For 12 crystals with the wurtzite structure, density and volume per atom were calculated with PBE using VASP and are tabulated below. Mean atomic masses follow from the formulas, not from the calculations.

```
crystal	density (g/cm³)	volume per atom (Å³)	mean atomic mass (u)
CsTl	3.3	83.93	168.6
PbTe	6.3	43.89	167.4
PbSe	6.4	36.84	143.1
SbI	3.4	60.57	124.3
CdI	4.6	43.38	119.7
PbS	6.0	33.17	119.6
PbO	8.3	22.35	111.6
IrC	13.6	12.50	102.1
GaSb	5.3	30.00	95.7
MgTe	3.7	34.49	76.0
KSr	0.9	111.91	63.4
GaN	5.9	11.77	41.9
```

On the whole, the volume per atom is smaller where the density is higher. The trend does not hold for PbTe and GaSb. PbTe has the higher density, 6.3 g/cm³ against 5.3 g/cm³, but its volume per atom is larger, 43.89 Å³ against 30.00 Å³. Although its volume per atom is larger, PbTe is the denser of the two. Its mean atomic mass, 167.4 u against 95.7 u for GaSb, accounts for this. Along PbO 8.3 g/cm³, PbS 6.0 g/cm³, PbSe 6.4 g/cm³, PbTe 6.3 g/cm³, where one element descends its group, the density does not change monotonically. The highest density belongs to IrC, at 13.6 g/cm³. The lowest density belongs to KSr, at 0.9 g/cm³.